### Computed mean nearest-neighbour distance and density of states near the Fermi level: crystals of space group P-6m2

The mean nearest-neighbour distance and density of states near the Fermi level shown here for 12 crystals of space group P-6m2 are calculated values. VASP was used, with rev-vdW-DF2 as the method. No calculation is needed for the mean atomic mass, which is given by the formula.

```
crystal   mean nearest-neighbour distance (Å)  mean atomic mass (u)  DOS within 0.2 eV of the Fermi level (states/eV per atom)
Ga2SbBr                                 2.683                 85.28                                                        0.2
BeGeTeSe                                2.437                 72.05                                                        0.2
CdPbTe2                                 2.911                143.70                                                        0.4
PtTeS                                   2.607                118.25                                                        0.6
InCdH2N                                 2.220                 48.65                                                        0.3
InBN2                                   1.867                 38.41                                                        0.1
VWSe2S2                                 2.450                 76.14                                                        0.3
HgSnS2                                  2.573                 95.86                                                        0.2
SbTeBr                                  3.141                109.75                                                        0.7
Nb2WS6                                  2.454                 62.45                                                        0.6
CdGeN2                                  2.014                 53.26                                                        0.6
VAsI                                    2.671                 84.25                                                        0.7
```

The largest mean nearest-neighbour distance in the table is found for SbTeBr (3.141 Å), the smallest for InBN2 (1.867 Å). A tendency can be seen for the mean atomic mass to be higher in crystals whose mean nearest-neighbour distance is larger. Ga2SbBr and PtTeS go against this. Although the mean nearest-neighbour distance of Ga2SbBr (2.683 Å) is larger than that of PtTeS (2.607 Å), a lower mean atomic mass is obtained for Ga2SbBr: 85.28 u against 118.25 u. The tendency is also broken by VAsI and HgSnS2. With 2.671 Å, the mean nearest-neighbour distance of VAsI is larger than the 2.573 Å of HgSnS2, whereas its mean atomic mass of 84.25 u is lower than the 95.86 u of HgSnS2.